Calculated minimum direct gaps for crystals that contain indium

We calculated minimum direct gaps for 14 crystals that contain indium with r2SCAN in VASP, and the results are collected in the table below. Mean atomic mass is listed for reference only. It comes from the formula, not from the calculations.

| crystal | structure | mean atomic mass (u) | minimum direct gap (eV) |
|---|---|---|---|
| GaIn3Te4 | I-42m | 115.6 | 0.169 |
| Al2In5As5P2 | R3m | 76.0 | 0.694 |
| ScIn2N3 | P3m1 | 52.8 | 1.013 |
| Y2AlInN4 | P-4m2 | 47.0 | 1.270 |
| Sc4In3N7 | C2/m | 44.5 | 1.319 |
| AlInAsP | Pm | 61.9 | 1.483 |
| InPO4 | Cmmm | 35.0 | 1.773 |
| Al3Ga2In3P8 | Cm | 50.8 | 1.776 |
| In2O3 | R-3 | 55.5 | 1.798 |
| Sr2NbInO6 | P4/mmm | 47.9 | 2.164 |
| RbHf2InO6 | P4/mmm | 65.3 | 2.202 |
| MgZnIn4O8 | F-43m | 48.4 | 2.224 |
| Sc2GaInN4 | P2/m | 41.3 | 2.247 |
| LaLuIn2O6 | I-42m | 64.0 | 2.852 |

Of all the crystals listed, LaLuIn2O6 has the largest minimum direct gap (2.852 eV) and GaIn3Te4 the smallest (0.169 eV). We could not find any clear link between minimum direct gap and mean atomic mass in these results. For minimum direct gap, the mean is 2.169 eV across the 6 crystals that contain oxygen and 1.246 eV across the others.